Consider the following 12 crystals that contain oxygen. Their band gap and mean nearest-neighbour distance were calculated using CP2K 2026.2 at the PBEsol level, and the results are given in the table. We should add that the mean atomic mass comes from the formula of each crystal rather than from the calculations.

| crystal | band gap (eV) | mean nearest-neighbour distance (Å) | mean atomic mass (u) |
|---|---|---|---|
| Li2CO3 (P6_3/mmc) | 3.88 | 1.62 | 12.3 |
| Li2AlGaO4 (C2/m) | 4.49 | 1.98 | 21.8 |
| Si3GeO8 (C2/m) | 3.35 | 1.79 | 23.7 |
| TiO2 (P3_121) | 3.35 | 1.81 | 26.6 |
| Sr2Ti2P2OF2 (I4/mmm) | 0.00 | 2.34 | 43.0 |
| LaYGa2O6 (P4/mmm) | 2.86 | 2.07 | 46.3 |
| NaLaSn2O6 (Fm-3m) | 0.99 | 2.20 | 49.5 |
| HfGeO4 (I4_1/amd) | 3.89 | 1.82 | 52.5 |
| CsYO2 (P6_3/mmc) | 0.89 | 2.40 | 63.5 |
| ZrSnPb2O6 (Fm-3m) | 2.36 | 2.25 | 72.0 |
| BaBiO3 (cubic perovskite) | 0.00 | 2.39 | 78.9 |
| Sn5Se4O (I4/mmm) | 0.00 | 2.76 | 92.5 |

Crystals with a larger band gap tend, on the whole, to have a smaller mean nearest-neighbour distance. Compare Li2AlGaO4 with Si3GeO8. The band gap of Li2AlGaO4 is larger (4.49 eV against 3.35 eV), while its mean nearest-neighbour distance is larger (1.98 Å against 1.79 Å). Likewise, CsYO2 has a larger band gap than Sr2Ti2P2OF2 (0.89 eV and 0.00 eV respectively), while its mean nearest-neighbour distance is larger (2.40 Å and 2.34 Å).

Calculations of this sort leave open whether all of these crystals can be made. Some of them exist only on paper.